## Calculated elastic constant C13 and shear modulus of crystals of space group P4/nmm

We calculate the elastic constant C13 and shear modulus of 13 crystals of space group P4/nmm with PET-OMAD-S, using UPET 0.3.1, and collect the results in the table below. Unlike the other columns, the mean atomic mass comes from the chemical formula, not from a calculation.

| crystal | C13 (GPa) | mean atomic mass (u) | shear modulus (GPa) |
|---|---|---|---|
| LiBe2SiGe | 29.78 | 25 | 44 |
| SrMgSi | 25.34 | 47 | 32 |
| WSiAs | 133.44 | 96 | 75 |
| CrWO6 | 35.74 | 41 | 46 |
| KMgBi | 10.73 | 91 | 12 |
| HfGeS | 72.91 | 94 | 75 |
| NaFeAs | 30.74 | 51 | 31 |
| MoO3 | 64.72 | 36 | 67 |
| ZrSiSe | 71.71 | 66 | 72 |
| CsCdSb | 12.08 | 122 | 11 |
| KMgSb | 13.26 | 62 | 14 |
| BaIF | 25.66 | 94 | 13 |
| VRuN | 175.30 | 55 | 152 |

You can see a tendency for the elastic constant C13 to be higher where the shear modulus is higher. Compare LiBe2SiGe and NaFeAs: the shear modulus is 44 GPa for LiBe2SiGe and 31 GPa for NaFeAs, while the elastic constant C13 is 29.78 GPa and 30.74 GPa. So LiBe2SiGe has the higher shear modulus but a lower elastic constant C13. Of all entries, VRuN shows the highest elastic constant C13 (175.30 GPa) and KMgBi the lowest (10.73 GPa).